Results table: minimum direct gaps of crystals that contain barium

The table below lists the minimum direct gaps of 10 crystals that contain barium, calculated with PBE+U in SIESTA 5.4.2. All geometries come from an earlier relaxation with PBE. Unlike the other columns, the mean atomic mass is taken from the formula rather than calculated.

```
crystal                    minimum direct gap (eV)  mean atomic mass (u)
BaCaTi2O6 (P4/mmm)                           2.326                    37
BaSrTi2O6 (Amm2)                             2.731                    42
BaCaZr2O6 (P4/mmm)                           3.481                    46
BaTiO3 (Amm2)                                3.291                    47
BaTiO3 (cubic perovskite)                    2.195                    47
Ba2ZrTiO6 (P4/mmm)                           2.332                    51
Ba3Ti2SnO9 (P4/mmm)                          2.157                    51
Ba2TiSnO6 (Fm-3m)                            2.584                    54
Ba4ZrHfTi2O12 (Amm2)                         2.668                    55
BaCaHf2O6 (P4/mmm)                           3.896                    63
```

There is no evident trend linking minimum direct gap to mean atomic mass in the data below. The series BaCaTi2O6 2.326 eV, BaCaZr2O6 3.481 eV, BaCaHf2O6 3.896 eV replaces one element by the next one down its group, and minimum direct gap grows at each step.